# Selenium-doped crystals that contain sulfur: calculated distance to the site's neighbours and change in volume per atom

The distance to the site's neighbours and change in volume per atom of 12 selenium-doped crystals that contain sulfur were determined by SevenNet-0 calculations in SevenNet 0.13.0 and are presented below.

```
crystal	crystal structure	defect	mean distance to neighbours (Å)	change in volume (%)
LaCuSO	P4/nmm	Se-doped, cell of 32 atoms	2.5892	1.028
Cu3AsS4	P-43m	Se-doped, cell of 32 atoms	2.4392	1.207
ZrSn3S8	R-3m	Se-doped, cell of 24 atoms	2.7099	0.907
In2CdS4	spinel	Se-doped, cell of 28 atoms	2.7276	0.918
KS	P-62m	Se-doped, cell of 36 atoms	2.3119	0.726
NaBiS2	R-3m	Se-doped, cell of 28 atoms	2.9619	0.877
Cu2GeS3	Imm2	Se-doped, cell of 30 atoms	2.4127	1.109
ZnS	P6_3mc	Se-doped, cell of 36 atoms	2.6092	1.659
CdS	P6_3mc	Se-doped, cell of 48 atoms	2.6666	0.575
Sr3Sc2Cu2S2O5	I4/mmm	Se-doped, cell of 28 atoms	2.6099	1.203
NaS2	I-42d	Se-doped, cell of 24 atoms	2.2658	0.980
FeAsS	P2_1/c	Se-doped, cell of 36 atoms	2.4155	0.335
```

The change in volume per atom ranges from 0.335 % for Se-doped FeAsS to 1.659 % for Se-doped ZnS. The distance to the site's neighbours and the change in volume per atom do not appear to be correlated in any systematic way for these crystals. A similar distance to the site's neighbours does not imply a similar change in volume per atom, as the case of Se-doped Cu3AsS4 (2.4392 Å, 1.207 %) and Se-doped FeAsS (2.4155 Å, 0.335 %) shows.